# Computed band gap and electron affinity of films that contain germanium

Calculations with LDA in VASP 6.6.1 supplied the band gap and electron affinity of the 17 films that contain germanium shown in the table. A relaxation with PBEsol preceded these calculations and supplied the crystal structures.

| crystal | crystal structure | film | band gap (eV) | electron affinity (eV) |
|---|---|---|---|---|
| SiGe3(10-11) | R-3m | 3.4 Å, H-capped | 1.98 | 3.3 |
| Si2GeSn(11-20) | P3m1 | 8.1 Å, H-capped | 1.27 | 3.5 |
| Si3Ge2(001) | C2/m | 16.0 Å, H-capped | 0.86 | 4.0 |
| SiGe(001) | Pmma | 16.6 Å, H-capped | 0.70 | 4.0 |
| GeSn2C(100) | Pmn2_1 | 3.9 Å | 0.76 | 4.1 |
| GeSn(11-20) | R-3m | 8.6 Å, H-capped | 0.43 | 4.2 |
| GeSnSeS(11-20) | R3m | 6.0 Å | 0.36 | 4.3 |
| Ge2BiSbTe5(010) | Cm | 12.1 Å | 0.49 | 4.3 |
| Ge2TeS(010) | Cm | 8.0 Å | 0.71 | 4.3 |
| Ge3TeSeS(11-20) | P3m1 | 9.9 Å | 0.54 | 4.3 |
| Cu2GeS3(010) | Cc | 11.1 Å | 0.45 | 4.8 |
| GeO2(0001) | P3_221 | 9.5 Å | 3.39 | 5.2 |
| ZnGeN2(11-20) | R3m | 4.8 Å | 0.60 | 5.3 |
| Si3GeO8(001) | Immm | 9.1 Å | 2.14 | 5.7 |
| Ge2SiN4(010) | P2_1/m | 4.5 Å | 0.57 | 5.7 |
| SiGeO4(001) | P-42_1m | 11.2 Å | 0.89 | 5.9 |
| GeSnO4(100) | Cmmm | 12.9 Å | 0.77 | 7.5 |

GeSnO4(100) shows the largest electron affinity in the table (7.5 eV), while SiGe3(10-11) shows the smallest electron affinity (3.3 eV). Knowing the electron affinity of one of these crystals gives little indication of its band gap. Of the entries, 4 contain oxygen. Their electron affinity averages 6.1 eV, against 4.3 eV for the others.